Values of work function and density of states near the Fermi level for films that contain tellurium

The 8 films that contain tellurium below are listed with their work function and density of states near the Fermi level, computed by PBEsol in VASP 6.6.1.

```
crystal,crystal structure,film,work function (eV),DOS within 0.2 eV of the Fermi level (states/eV per atom)
Pt2Te3Se(10-10),–,"14 Å, Se at the surface",5.24,0.41
PtReTe2S2(110),Imm2,15.3 Å,5.03,0.41
PdTeSe(11-20),P3m1,5.8 Å,4.97,0.30
WSnTe4(110),Imma,8.4 Å,4.91,0.52
FeTe2(010),Pnnm,12.3 Å,4.79,0.75
CrPtTe2(11-20),P-3m1,4.2 Å,4.47,0.50
TlNi2TeS(101),–,"7 Å, Te at the surface",4.37,1.01
Bi2TeSe(11-20),R-3m,9.4 Å,3.91,0.54
```

The table shows a broad inverse relation between density of states near the Fermi level and work function: a higher density of states near the Fermi level usually accompanies a smaller work function. An exception is Pt2Te3Se(10-10): its density of states near the Fermi level is higher than that of PdTeSe(11-20) (0.41 states/eV per atom against 0.30 states/eV per atom), yet its work function is larger (5.24 eV against 4.97 eV).